Here we collect 17 crystals that contain tin. For each one the table gives the Debye temperature and Poisson's ratio, calculated with PET-OMAD-S using UPET 0.3.1.

| crystal | structure | elastic Debye temperature (K) | Poisson's ratio |
|---|---|---|---|
| Li7Sn2 | Cmmm | 340.8 | 0.19 |
| SnPbSeS | P3m1 | 187.1 | 0.23 |
| Ti6ZnSn | P-6m2 | 429.9 | 0.27 |
| ZrNiSn | half-Heusler | 368.6 | 0.27 |
| HfTiNi2Sn2 | P-4m2 | 350.8 | 0.27 |
| MgCuSn | half-Heusler | 307.0 | 0.27 |
| WSn3O8 | Immm | 453.1 | 0.28 |
| SnTe | R3m | 191.5 | 0.29 |
| Sn4As3P | Pm-3m | 261.9 | 0.30 |
| Sn3N4 | I-43d | 341.6 | 0.31 |
| ZnSnSe2 | P4/mmm | 237.9 | 0.32 |
| Cs4SnTeS3 | R3m | 104.8 | 0.32 |
| ZnCuAgSnTe4 | Ama2 | 166.4 | 0.36 |
| GeSn2Pb4C | P-4m2 | 131.0 | 0.37 |
| Sn2SbBr | P-6m2 | 139.4 | 0.37 |
| Cd3Pt3Sn2 | Pm | 164.9 | 0.39 |
| LuHgSn | half-Heusler | 80.4 | 0.46 |

Among these crystals, LuHgSn has the highest Poisson's ratio (0.46) and Li7Sn2 the lowest (0.19). On the whole, a higher Poisson's ratio goes with a lower Debye temperature in this table. Expect some exceptions. Not every pair follows this. For Sn3N4 the Poisson's ratio is 0.31 and the Debye temperature is 341.6 K. For SnPbSeS they are 0.23 and 187.1 K. So the higher Poisson's ratio here comes with the higher Debye temperature. Another exception is WSn3O8: it has a higher Poisson's ratio than Li7Sn2 (0.28 versus 0.19), but its Debye temperature is higher (453.1 K versus 340.8 K).